### Selected films that contain tin: calculated minimum direct gap and mean nearest-neighbour distance

The table lists the minimum direct gap and mean nearest-neighbour distance of 7 films that contain tin, calculated with PBEsol in GPAW.

\begin{tabular}{lrrrr}
\hline
crystal & crystal structure & film & minimum direct gap (eV) & mean nearest-neighbour distance (Å) \\
\hline
Si2GeSnC2(010) & Cm & 3.4 Å & 1.488 & 1.930 \\
SnO2(001) & – & 8 Å, O at the surface & 0.736 & 2.016 \\
SnF2(001) & P4\_12\_12 & 6.1 Å & 3.073 & 2.130 \\
GeSnPbC(11-20) & R3m & 8.1 Å & 0.359 & 2.295 \\
GeSnTeS(11-20) & R3m & 8.2 Å & 0.771 & 2.576 \\
SnPb2TeSe2(010) & Imm2 & 6.2 Å & 0.848 & 2.827 \\
Cs2SnBr6(111) & Fm-3m & 6.2 Å & 1.793 & 2.857 \\
\hline
\end{tabular}

The mean nearest-neighbour distance is largest for Cs2SnBr6(111) and smallest for Si2GeSnC2(010), at 2.857 Å and 1.930 Å respectively. No trend linking minimum direct gap to mean nearest-neighbour distance is evident in the data.